### Computed band gap, surface energy and ionisation energy of films with (11-20) faces that contain phosphorus

Here are 15 films with (11-20) faces that contain phosphorus with their band gap, surface energy and ionisation energy. None of these numbers were measured. They come from r2SCAN calculations run in the unnamed code.

```
crystal,crystal structure,film,band gap (eV),surface energy (J/m²),ionisation energy (eV)
BaAgP(11-20),P6_3/mmc,6.6 Å,0.3,0.869,3.6
CsCd4P3(11-20),R-3m,10.9 Å,0.5,0.455,4.1
NaSnP(11-20),P6_3mc,5.9 Å,1.2,0.578,4.3
AlGaPN(11-20),R3m,10.3 Å,0.4,0.326,4.6
InBPN(11-20),P3m1,6.8 Å,0.8,0.762,5.0
Al2SbP(11-20),P3m1,10.2 Å,1.3,0.559,5.2
Al2PN(11-20),P3m1,8.7 Å,1.5,0.373,5.2
Ga2InAs2P(11-20),P3m1,10.3 Å,1.2,0.610,5.2
AlGaSbP(11-20),R3m,8.3 Å,1.2,0.565,5.3
In2PN(11-20),P3m1,5.8 Å,0.8,0.669,5.3
In3P2N(11-20),P3m1,3.9 Å,1.9,0.485,5.6
BP(11-20),wurtzite,9.5 Å,1.4,1.729,5.7
AlInP2(11-20),P3m1,6.0 Å,1.5,0.800,5.8
GaAlP2(11-20),P3m1,5.8 Å,1.5,0.940,6.0
AlP(11-20),wurtzite,5.8 Å,1.7,1.010,6.0
```

Crystals with a larger band gap mostly have a higher ionisation energy as well. The rule is not strict, though. Not every crystal fits. In3P2N(11-20) has a larger band gap than GaAlP2(11-20), 1.9 eV against 1.5 eV. Yet its ionisation energy is lower, 5.6 eV against 6.0 eV. The same happens with NaSnP(11-20) and In2PN(11-20). Of the two, NaSnP(11-20) has the larger band gap (1.2 eV against 0.8 eV). Its ionisation energy, though, is lower: 4.3 eV against 5.3 eV. At the top for band gap stands In3P2N(11-20), with 1.9 eV. At the bottom stands BaAgP(11-20), with 0.3 eV.